**Films with (001) faces that contain silicon, calculated surface energy and work function**

Listed are 12 films with (001) faces that contain silicon with their surface energy and work function, as calculated with PBE in Quantum ESPRESSO.

```
crystal         crystal structure    film  surface energy (J/m²)  work function (eV)
PdSi(001)                  P4/nmm  20.1 Å                  0.963                4.04
Fe2SiGe(001)                 P2_1   4.6 Å                  1.426                4.49
PtSi(001)                    Pnma  12.0 Å                  1.439                4.71
ZrSi2(001)                   Cmcm   5.5 Å                  1.621                4.28
PdWSi(001)                   Pnma   7.5 Å                  1.726                4.59
CoSi(001)                   P2_13   6.7 Å                  1.897                4.57
TiVSi4(001)                  P2/c   4.1 Å                  2.102                3.86
RuSi(001)                   P2_13   9.5 Å                  2.108                4.60
TaSi2(001)                   Fddd  10.8 Å                  2.227                4.30
VW2Si6(001)                  Fmmm  20.4 Å                  2.275                4.32
W3Mo2Si10(001)               Fmmm  11.4 Å                  2.296                4.29
HfMoSi(001)                  Pnma  12.3 Å                  2.395                4.26
```

PtSi(001) has the largest work function in the table, 4.71 eV. The smallest work function, 3.86 eV, belongs to TiVSi4(001). The surface energy varies without clear regard to the work function.